**Results for crystals that contain aluminium: mean nearest-neighbour distances**

Collected below are the mean nearest-neighbour distances of 19 crystals that contain aluminium, obtained from PBEsol calculations carried out with CP2K 2026.2. Unlike the other columns, the mean atomic mass requires no calculation, since it is fixed by the formula.

| crystal | mean atomic mass (u) | mean nearest-neighbour distance (Å) |
|---|---|---|
| Al2GaP3 (P3m1) | 36 | 2.3742 |
| Al2Co (I4/mmm) | 38 | 2.4848 |
| AlNi2 (I4/mmm) | 48 | 2.4373 |
| VAlNi2 (Heusler) | 49 | 2.4851 |
| NbAl2 (fluorite) | 49 | 2.6926 |
| Al2Mo (P4/mmm) | 50 | 2.6555 |
| Al2Pd (antifluorite) | 53 | 2.5594 |
| Al4CoNiRu2 (Cmmm) | 53 | 2.5142 |
| Al5Ni2Ru3 (P2/m) | 56 | 2.5117 |
| Al8In2Sb5P5 (Cm) | 60 | 2.4827 |
| AlMo2 (I4/mmm) | 73 | 2.6723 |
| AlAgSe2 (P3m1) | 73 | 2.5532 |
| Al2BiP (R3m) | 73 | 2.4859 |
| AlMo3 (Pm-3n) | 79 | 2.5371 |
| AlAg2 (I4/mmm) | 81 | 2.7257 |
| AlRh2Mo (P4/mmm) | 82 | 2.6123 |
| La2Al2InSb (Imm2) | 95 | 2.8673 |
| LuAlNiRe (F-43m) | 112 | 2.7142 |
| AlInBi2 (P-4m2) | 140 | 2.8356 |

Of the crystals listed, La2Al2InSb has the largest mean nearest-neighbour distance, at 2.8673 Å, and Al2GaP3 the smallest, at 2.3742 Å. Crystals with a higher mean atomic mass tend to have a larger mean nearest-neighbour distance as well. Counter to this trend, the mean atomic mass of Al2BiP (73 u) is higher than that of NbAl2 (49 u), and yet the mean nearest-neighbour distance of Al2BiP (2.4859 Å) is smaller than that of NbAl2 (2.6926 Å).